# Table of work function and surface energy for films that contain germanium

For 10 films that contain germanium, the work function and surface energy were calculated with r2SCAN using VASP. The results are given in the table below.

| crystal | crystal structure | film | work function (eV) | surface energy (J/m²) |
|---|---|---|---|---|
| TiNiGe(010) | Pnma | 7.4 Å | 4.462 | 2.4 |
| YPt2Ge2(110) | P4/nmm | 4.2 Å | 4.122 | 1.1 |
| ThGe2(001) | Cmcm | 6.0 Å | 3.555 | 1.1 |
| Si2GeC5(010) | Cm | 4.5 Å | 5.263 | 2.5 |
| Ni3Ge(111) | Cu3Au type | 10.2 Å | 4.910 | 1.8 |
| CaPd2Ge2(100) | I4/mmm | 6.4 Å | 3.935 | 1.1 |
| CoIrSiGe(100) | P2_1 | 13.8 Å | 4.597 | 1.7 |
| LaCuAuGe2(100) | I-4m2 | 4.3 Å | 4.052 | 1.2 |
| TiSiGe(001) | P2/c | 4.2 Å | 3.923 | 1.7 |
| TaGe2(0001) | P6_222 | 9.0 Å | 4.405 | 1.9 |

The work function ranged from 3.555 eV for ThGe2(001) to 5.263 eV for Si2GeC5(010). Crystals with a higher surface energy generally had a larger work function, although the trend was not strict. Compared with YPt2Ge2(110), TiSiGe(001) had a higher surface energy (1.7 J/m² against 1.1 J/m²) but a smaller work function (3.923 eV against 4.122 eV), contrary to the trend. TiNiGe(010) and Ni3Ge(111) also ran counter to the tendency, in that TiNiGe(010) had a higher surface energy than Ni3Ge(111) (2.4 J/m² and 1.8 J/m², respectively) but a work function that was smaller (4.462 eV compared with 4.910 eV).